Calculated values, SCAN in VASP: band gaps for 14 crystals that contain aluminium, one row per crystal. The crystal structures had been relaxed with PBEsol before these calculations. The mean atomic mass is not a result of the calculations. It follows from the formula.

```
crystal        structure  band gap (eV)  mean atomic mass (u)
Al3GaO6              R-3          5.609                 24.67
ScAlO3                Cm          4.585                 23.99
ScAlB2N4             R3m          2.601                 18.70
Al5InN6             P3m1          1.824                 27.81
Sc2AlInN4           R-3m          1.802                 35.97
AlSb         zinc blende          1.390                 74.37
Al8SbAs3P4           R3m          1.107                 42.89
Al3In2P4N             Cm          1.036                 44.85
Al2CuRh           P4/mmm          0.000                 55.10
NbAlIr2           P4/mmm          0.000                126.08
TiAl2Rh           Pmc2_1          0.000                 51.19
AlFeCo2             Cmmm          0.000                 50.17
LuMn4Al8          I4/mmm          0.000                 46.97
Al2GaIn3Sb6         P3m1          0.000                 99.89
```

Taking only the 3 crystals that contain scandium, I get a mean band gap of 2.996 eV. The others give 0.997 eV. On the whole the band gap falls as the mean atomic mass rises, with some exceptions.

One exception is AlSb: its mean atomic mass is higher than that of LuMn4Al8 (74.37 u against 46.97 u), yet its band gap is larger (1.390 eV against 0.000 eV). Al3GaO6 and ScAlB2N4 also go against the trend. Al3GaO6 has the higher mean atomic mass of the two (24.67 u against 18.70 u), but its band gap is larger than that of ScAlB2N4 (5.609 eV against 2.601 eV).